Calculations with PBE, run in SIESTA 5.4.2, provide the densities of states near the Fermi level of the 10 crystals of space group Pmn2_1 below. The calculations use crystal structures relaxed beforehand with another method, PBEsol. The formula of each crystal fixes its mean atomic mass, so this column is not a calculated result.

| crystal | DOS within 0.2 eV of the Fermi level (states/eV per atom) | mean atomic mass (u) |
|---|---|---|
| MgCuO2 | 0.657 | 29.96 |
| MnFeP2 | 0.596 | 43.18 |
| FeCoB2 | 0.584 | 34.10 |
| MnRuP2 | 0.578 | 54.49 |
| TiNiGe2 | 0.418 | 62.95 |
| InAu2Sn | 0.370 | 156.87 |
| TiNiSiGe | 0.324 | 51.82 |
| NiPtSiGe | 0.290 | 88.62 |
| Cu2AgSn | 0.279 | 88.42 |
| ZrPdSi2 | 0.272 | 63.45 |

Crystals with a higher density of states near the Fermi level tend to have a lower mean atomic mass, though not in every case. Against the trend, the mean atomic mass of InAu2Sn is higher than that of ZrPdSi2, 156.87 u against 63.45 u, although its density of states near the Fermi level is higher, 0.370 states/eV per atom against 0.272 states/eV per atom. The mean density of states near the Fermi level is 0.295 states/eV per atom for the 3 crystals that contain silicon and 0.497 states/eV per atom for all other entries.